Effective electron mass and minimum direct gap of crystals that contain hafnium

The table below collects the effective electron mass and minimum direct gap for 9 crystals that contain hafnium, computed with LDA+U in SIESTA. These calculations start from structures relaxed earlier with another method, namely r2SCAN. The mean atomic mass column isn't a calculated result, since it simply follows from the formula.

```
crystal                    mean atomic mass (u)  electron mass (mₑ)  minimum direct gap (eV)
HfGe3O8 (C2/m)                               44                0.29                    1.794
HfPbO3 (cubic perovskite)                    87                0.27                    2.384
Sr3HfTiO7 (I4mm)                             50                0.71                    2.440
HfSi2GeO8 (P-1)                              36                0.50                    2.561
HfSnO4 (Pnc2)                                60                0.43                    2.843
Sr2HfTiO6 (Pmm2)                             50                1.28                    2.976
Sr2HfTiO6 (Amm2)                             50                1.83                    3.181
HfTiO4 (Pc)                                  48                1.72                    3.219
ZrHfO4 (Pc)                                  56                1.84                    3.999
```

Most of the time, the crystal with the larger minimum direct gap is also the one with the larger effective electron mass. Take HfSnO4 and Sr3HfTiO7, though. The minimum direct gap of HfSnO4 is larger, 2.843 eV to 2.440 eV, but its effective electron mass, at 0.43 mₑ, is smaller than the 0.71 mₑ of Sr3HfTiO7.